### Effective electron mass and band gap calculated for crystals of space group P3m1

The following table reports calculated effective electron mass and band gap for 8 crystals of space group P3m1, obtained with PBE in CP2K 2026.2. The geometries underlying these results were relaxed with PBEsol in a preceding step. The column for the mean atomic mass contains values derived from the chemical formulae, not from the calculations.

| crystal | mean atomic mass (u) | electron mass (mₑ) | band gap (eV) |
|---|---|---|---|
| LaYO3 | 55 | 0.85 | 4.064 |
| Al3GaB2N6 | 21 | 0.41 | 3.589 |
| TiSi2SnO8 | 29 | 0.94 | 3.494 |
| La3ScO6 | 56 | 1.30 | 3.415 |
| ZrSi2SnO8 | 33 | 1.20 | 3.103 |
| HfSi2SnO8 | 40 | 1.01 | 2.960 |
| LaAl3O6 | 32 | 1.38 | 2.391 |
| Y6AlGaN8 | 46 | 0.39 | 1.163 |

The largest effective electron mass in the table belongs to LaAl3O6 (1.38 mₑ) and the smallest effective electron mass to Y6AlGaN8 (0.39 mₑ). The effective electron mass does not follow the band gap in any clear way across the table. The steps down the group in the series TiSi2SnO8 0.94 mₑ, ZrSi2SnO8 1.20 mₑ, HfSi2SnO8 1.01 mₑ do not produce a uniform change in the effective electron mass. For the 3 crystals that contain lanthanum, we obtain a mean effective electron mass of 1.18 mₑ, while the rest average 0.79 mₑ. Band gaps calculated with PBE are usually smaller than measured ones. The calculations leave open whether all of the crystals considered can be made, as some of them exist only on paper.